Table of minimum optical phonon frequency and longitudinal speed of sound for crystals of space group C2/m

The table lists the minimum optical phonon frequency and longitudinal speed of sound of 9 crystals of space group C2/m. All values were calculated with SevenNet-0 in SevenNet.

```
crystal,min. optical phonon at Γ (cm⁻¹),longitudinal speed of sound (km/s)
Bi4PIO4,-44,3.182
Sn4Te2SeS,-65,3.302
Zn6Te5Se,-58,3.431
MgHfO3,55,4.875
Ca2LaRuO6,76,5.807
Sr2ZrRuO6,56,6.228
Mg5Cu2O7,126,7.242
Mg4SiSnO8,142,7.638
Si2GeSnO8,138,8.744
```

The longitudinal speed of sound and the minimum optical phonon frequency tend to rise together. A higher longitudinal speed of sound mostly goes with a higher minimum optical phonon frequency. The tendency does not hold for Sn4Te2SeS and Bi4PIO4. The longitudinal speed of sound of Sn4Te2SeS is higher (3.302 km/s, against 3.182 km/s for Bi4PIO4). Its minimum optical phonon frequency is lower (-65 cm⁻¹, against -44 cm⁻¹). The minimum optical phonon frequency is highest for Mg4SiSnO8 (142 cm⁻¹) and lowest for Sn4Te2SeS (-65 cm⁻¹). The phonon table uses negative values for imaginary frequencies. Such a frequency shows that the structure would not stay in this form.